**Computed volume per atom and density for a set of crystals of space group Fm-3m**

What follows is a table of volume per atom and density for 9 crystals of space group Fm-3m, computed with MACE 0.3.16 at the MACE-MPA-0 level. The mean atomic mass is included for reference and comes from the formula, not from the calculations.

```
crystal     volume per atom (Å³)  density (g/cm³)  mean atomic mass (u)
Ca2TiSnO6                  12.58            4.523                  34.3
Sr2NbAlO6                  12.20            5.322                  39.1
Sr2TaGaO6                  12.72            6.814                  52.2
LaMg3                      25.96            3.387                  53.0
Ba2CrReO6                  13.47            7.506                  60.9
Ba2ZnWO6                   14.08            7.310                  62.0
ZrRuPb2O6                  13.75            8.484                  70.3
La2ScFeSe6                 23.77            5.955                  85.2
Pt7Sb                      16.30           18.943                 185.9
```

A larger volume per atom mostly goes together with a higher mean atomic mass in this set, with some exceptions. One departure from this trend is LaMg3: its volume per atom of 25.96 Å³ is larger than that of ZrRuPb2O6 (13.75 Å³), yet its mean atomic mass, 53.0 u, is lower than the 70.3 u of ZrRuPb2O6. The volume per atom is largest for LaMg3, with 25.96 Å³, and smallest for Sr2NbAlO6, with 12.20 Å³.